# Crystals of the NiAs type: calculated bulk modulus, c-axis Drude plasma energy and shear modulus

This table collects calculated bulk modulus, c-axis Drude plasma energy and shear modulus for 9 crystals of the NiAs type, obtained with PBE in VASP.

```
crystal  bulk modulus (GPa)  c-axis Drude plasma energy (eV)  shear modulus (GPa)
PtBi                  106.6                             6.39                   30
AuHg                   62.6                             5.59                   10
TiAs                  115.9                             4.03                   64
FeSe                   78.5                             6.28                   36
PtSb                  124.5                             6.16                   32
PtPb                   90.2                             5.23                   29
TaN                   338.2                             3.32                  214
ZrN                   245.5                             7.25                  143
NbAs                  158.1                             2.28                   92
```

No clear tendency links the c-axis Drude plasma energy of these crystals to their bulk modulus. The highest c-axis Drude plasma energy in the table belongs to ZrN (7.25 eV), the lowest to NbAs (2.28 eV).